Calculations with SevenNet-l3i5+D3(BJ) in SevenNet supplied the lattice parameter a, bulk modulus and Debye temperature shown below for 7 crystals of space group C2 that contain oxygen. Mean atomic masses are derived from the formulae, not from the calculations.

| crystal | a (Å) | bulk modulus (GPa) | mean atomic mass (u) | elastic Debye temperature (K) |
|---|---|---|---|---|
| SnSiO4 | 9.004 | 19.2 | 35.13 | 239.7 |
| Ge2SnO6 | 9.098 | 32.4 | 40.00 | 247.8 |
| Ti2GeO6 | 9.090 | 14.8 | 29.37 | 262.9 |
| Si2GePbO8 | 7.034 | 20.3 | 38.67 | 275.2 |
| TiGe2O6 | 9.476 | 22.0 | 32.12 | 281.9 |
| Si2SnO6 | 9.130 | 35.6 | 30.10 | 347.5 |
| Sc2TaNbGe4O16 | 6.828 | 210.5 | 37.93 | 530.2 |

- The Debye temperature is highest for Sc2TaNbGe4O16 and lowest for SnSiO4, the two values being 530.2 K and 239.7 K.
- On the whole, the bulk modulus is higher where the Debye temperature is higher.
- The tendency does not hold for Si2GePbO8 and Ge2SnO6. With a Debye temperature of 275.2 K, Si2GePbO8 exceeds Ge2SnO6 (247.8 K), while its bulk modulus of 20.3 GPa is lower than the 32.4 GPa of Ge2SnO6.